## Calculated layer spacing and minimum direct gap of sheets that contain oxygen

The table lists the layer spacing and minimum direct gap of 6 sheets that contain oxygen. We calculate all values with vdW-DF-cx in SIESTA.

\begin{tabular}{lrrr}
\hline
crystal & form & layer spacing (Å) & minimum direct gap (eV) \\
\hline
ScHO2 & 2 layers & 6.3439 & 4.534 \\
CaH2O2 & 2 layers & 4.7486 & 4.066 \\
LaIO & 2 layers & 8.9723 & 3.305 \\
ZrMo2O8 & 3 layers & 5.7285 & 3.049 \\
MoO3 & 2 layers & 7.0845 & 2.402 \\
SnO & 4 layers & 4.7874 & 1.720 \\
\hline
\end{tabular}

With 4.534 eV, ScHO2 reaches the largest minimum direct gap of the set. SnO marks the other end with 1.720 eV. In this set, the layer spacing does not follow the minimum direct gap in any evident way.